Ionisation energy, electron affinity and minimum direct gap for a set of films that contain selenium

This section collects ionisation energy, electron affinity and minimum direct gap for 10 films that contain selenium. The values are results of PBEsol+D3(BJ) calculations carried out with GPAW. Structural relaxation had been done separately, with PBE, prior to the calculations reported here.

| crystal | crystal structure | film | ionisation energy (eV) | electron affinity (eV) | minimum direct gap (eV) |
|---|---|---|---|---|---|
| Cd3TeSeS(11-20) | P3m1 | 6.6 Å | 5.629 | 4.2 | 1.444 |
| BiSeCl(010) | Pnma | 6.2 Å | 5.476 | 4.0 | 1.473 |
| GaAgSe2(110) | I-42d | 4.3 Å | 6.043 | 3.9 | 2.338 |
| ZnCdSeS(11-20) | P3m1 | 4.1 Å | 6.171 | 3.7 | 2.463 |
| Zn2SeS(11-20) | P3m1 | 7.9 Å | 6.039 | 3.8 | 2.221 |
| MgZnSeS(11-20) | P3m1 | 8.1 Å | 6.202 | 3.7 | 2.523 |
| Te5Se(100) | P2 | 5.8 Å | 5.227 | 4.7 | 0.668 |
| InCuSe2(110) | I-42d | 8.3 Å | 5.066 | 4.5 | 0.573 |
| BiSbSe3(100) | Pnma | 5.8 Å | 5.289 | 4.4 | 1.187 |
| SnSe2(001) | Fd-3m | 5.5 Å | 5.261 | 4.7 | 0.756 |

The minimum direct gap ranges from 0.573 eV for InCuSe2(110) to 2.523 eV for MgZnSeS(11-20). When the crystals are compared pairwise, the one with the higher ionisation energy mostly has the larger minimum direct gap too. Not every pair follows the rule. For Cd3TeSeS(11-20) the ionisation energy is 5.629 eV and for BiSeCl(010) it is 5.476 eV, yet the minimum direct gap of Cd3TeSeS(11-20) (1.444 eV) is smaller than that of BiSeCl(010) (1.473 eV). Among the entries, 3 contain zinc. Their mean minimum direct gap is 2.402 eV, compared with 1.206 eV for the rest.